**The distance to the site's neighbours, substitution energy and change in volume per atom of copper-doped crystals**

The following table holds the distance to the site's neighbours, substitution energy and change in volume per atom of 15 copper-doped crystals. Each value was obtained from a SevenNet-0 calculation in SevenNet.

```
crystal    crystal structure                                                               defect  mean distance to neighbours (Å)  substitution energy (eV)  change in volume (%)
ZrHfO4                 P-4m2                                           Cu-doped, cell of 24 atoms                            1.910                    10.774                -2.450
Ba2ZnAsN              P2_1/m                                           Cu-doped, cell of 40 atoms                            1.912                     0.536                -0.602
MgZn3O4                 Amm2                                           Cu-doped, cell of 32 atoms                            2.013                     2.363                -0.203
MgGeN2                Pna2_1                                           Cu-doped, cell of 32 atoms                            2.092                     3.251                -0.639
CdO                rock salt                                           Cu-doped, cell of 32 atoms                            2.243                     1.536                -1.351
Mg2ZnCdS4              I-42m  Cu-doped, +1.2% biaxial strain in the (001) plane, cell of 32 atoms                            2.352                     1.597                -0.441
Al2GaCo2                P3m1                                           Cu-doped, cell of 30 atoms                            2.474                     1.711                -0.151
ZnCdTeSe                 R3m                                           Cu-doped, cell of 28 atoms                            2.506                     0.970                -2.269
FeCo3B2                 Fmm2                                           Cu-doped, cell of 36 atoms                            2.517                     0.654                 0.899
Al2Au           antifluorite                                           Cu-doped, cell of 48 atoms                            2.519                     0.779                -0.793
Zn2Pt           antifluorite                                           Cu-doped, cell of 24 atoms                            2.541                     1.269                -0.914
Al4NiRu                 R-3m                                           Cu-doped, cell of 24 atoms                            2.568                     0.062                -0.147
CoNiPt                  P3m1                                           Cu-doped, cell of 27 atoms                            2.624                    -0.232                -1.204
Sn3PbTe4                Cmmm                                           Cu-doped, cell of 32 atoms                            3.054                     0.843                -0.650
CaAg                    Cmcm                                           Cu-doped, cell of 24 atoms                            3.069                     0.484                -1.086
```

- The distance to the site's neighbours and the substitution energy broadly run in opposite directions.
- One exception is Cu-doped Al2GaCo2. Its distance to the site's neighbours of 2.474 Å exceeds the 1.912 Å of Cu-doped Ba2ZnAsN, but its substitution energy (1.711 eV) is higher than that of Cu-doped Ba2ZnAsN (0.536 eV).
- Among these crystals, Cu-doped CaAg reaches the largest distance to the site's neighbours. The crystal with the smallest distance to the site's neighbours is Cu-doped ZrHfO4.

The defect energies are for neutral defects. They assume that atoms are exchanged with the pure elements.